Here we consider 12 crystals that contain cadmium and report their band gap, mean nearest-neighbour distance and density of states near the Fermi level, which were calculated at the revPBE level with SIESTA.

\begin{tabular}{lrrrr}
\hline
crystal & structure & band gap (eV) & mean nearest-neighbour distance (Å) & DOS within 0.2 eV of the Fermi level (states/eV per atom) \\
\hline
Ca2CdGe & Fmmm & 0.00 & 3.239 & 0.34 \\
Ba2CdGeO5 & Pmm2 & 0.00 & 2.162 & 0.17 \\
Mg2CdPb & F-43m & 0.00 & 3.229 & 0.41 \\
Na4Tl3Cd & P-4m2 & 0.00 & 3.323 & 0.30 \\
InCd2N & Cmcm & 0.00 & 2.500 & 0.26 \\
ScCd2Ru & Heusler & 0.00 & 2.918 & 1.21 \\
LiY3Cd2Pd2 & R-3m & 0.00 & 2.905 & 0.89 \\
Cd5Te4Se & C2/m & 0.00 & 2.962 & 0.30 \\
CdAg & WC type & 0.00 & 3.009 & 0.32 \\
CdPd & WC type & 0.00 & 2.857 & 0.39 \\
ZnCd & WC type & 0.00 & 3.004 & 0.30 \\
Al2CdPd & Heusler & 0.00 & 2.821 & 0.58 \\
\hline
\end{tabular}

Of all entries, Na4Tl3Cd shows the largest mean nearest-neighbour distance and Ba2CdGeO5 the smallest. There is no evident connection here between the mean nearest-neighbour distance and the density of states near the Fermi level. The crystals ScCd2Ru and Cd5Te4Se have nearly the same mean nearest-neighbour distance, 2.918 Å and 2.962 Å, yet their densities of states near the Fermi level differ clearly, at 1.21 states/eV per atom and 0.30 states/eV per atom.